# Calculated Young's modulus and Poisson's ratio for crystals of space group Pa-3

Using PBE+D3(BJ) in GPAW 26.7.0, we computed the Young's modulus and Poisson's ratio of 7 crystals of space group Pa-3. The table summarizes these results.

| crystal | Young's modulus (GPa) | Poisson's ratio |
|---|---|---|
| GeS2 | 62.4 | 0.38 |
| ZnSe2 | 81.9 | 0.30 |
| HfSe2 | 87.0 | 0.34 |
| TiS2 | 102.9 | 0.35 |
| HfS2 | 108.8 | 0.34 |
| PtAs2 | 224.9 | 0.25 |
| RuSe2 | 247.4 | 0.23 |

At 247.4 GPa, RuSe2 shows the highest Young's modulus of the set. GeS2 shows the lowest, with 62.4 GPa. In most cases, the crystals with a higher Young's modulus have a lower Poisson's ratio. Compare TiS2 with ZnSe2. The Young's modulus is higher for TiS2 (102.9 GPa against 81.9 GPa). The Poisson's ratio is higher for TiS2 (0.35 against 0.30). For the 3 crystals that contain sulfur, the Young's modulus averages 91.4 GPa. For the others, it averages 160.3 GPa.